Table of static permittivity, effective electron mass, band gap and electronic permittivity: crystals that contain sulfur

This table holds calculated static permittivity, effective electron mass, band gap and electronic permittivity for 10 crystals that contain sulfur. The method is PBEsol, and the program is VASP.

```
crystal,structure,static relative permittivity,electron mass (mₑ),band gap (eV),electronic relative permittivity
Mg3Se2S,I-4m2,7.1,0.208,2.7,4.5
Li4SeS,R-3m,7.7,0.379,2.8,4.2
VCu3SeS3,R3m,8.2,1.597,1.0,7.8
ZnBeS2,P-4m2,8.3,0.402,2.9,5.7
Zn2GaAgS4,I-42m,9.6,0.154,1.5,6.7
GeSnS4,P222_1,9.8,0.370,2.1,6.0
BaNa2SiS4,I-42m,10.7,0.480,2.9,4.4
CaMg2S3,P-3m1,14.0,0.465,2.6,5.5
Mg3ZnS3O,Amm2,14.2,0.261,2.2,5.4
Hf2SN2,P6_3/mmc,20.1,0.439,0.8,8.9
```

Sorting by static permittivity leaves the effective electron mass without a clear pattern. VCu3SeS3 and ZnBeS2 have nearly the same static permittivity (8.2 and 8.3) but clearly different effective electron masses (1.597 mₑ and 0.402 mₑ).